Each row is one of 10 crystals that contain oxygen. The columns hold minimum optical phonon frequency, refractive index and volume per atom. The values come from PBE calculations run in VASP.

\begin{tabular}{lrrrr}
\hline
crystal & structure & min. optical phonon at Γ (cm⁻¹) & long-wavelength refractive index & volume per atom (Å³) \\
\hline
YTaO4 & P2/c & 108.0 & 2.148 & 12.6 \\
HfTi3O8 & P2 & 106.1 & 2.568 & 11.0 \\
ScGaIn2O6 & P-6m2 & 75.5 & 2.163 & 12.6 \\
SrHfO3 & Imma & 72.5 & 2.088 & 13.9 \\
Mg2HfTiO6 & Pmm2 & 25.4 & 1.952 & 13.6 \\
TiGeO4 & I4\_1md & -35.4 & 2.507 & 10.3 \\
NaZr2BiO6 & P4mm & -52.8 & 2.205 & 14.7 \\
MgTaNbO6 & P4\_2nm & -55.9 & 2.348 & 11.7 \\
YTaO4 & I-4m2 & -56.8 & 2.111 & 15.0 \\
SrTiO3 & Imma & -132.6 & 2.520 & 12.2 \\
\hline
\end{tabular}

Where the refractive index is higher, the volume per atom is usually smaller. NaZr2BiO6 and YTaO4 (P2/c) are one exception to this. The refractive index of NaZr2BiO6 is higher (2.205 against 2.148). Its volume per atom is larger (14.7 Å³ against 12.6 Å³). The 4 crystals that contain titanium have a mean refractive index of 2.387. The others have a mean of 2.177.

The table lists imaginary phonon frequencies as negative values. A structure with at least one such value is not stable in this form. Some crystals in this set exist only on paper. Calculations of this kind cannot tell which ones can be made.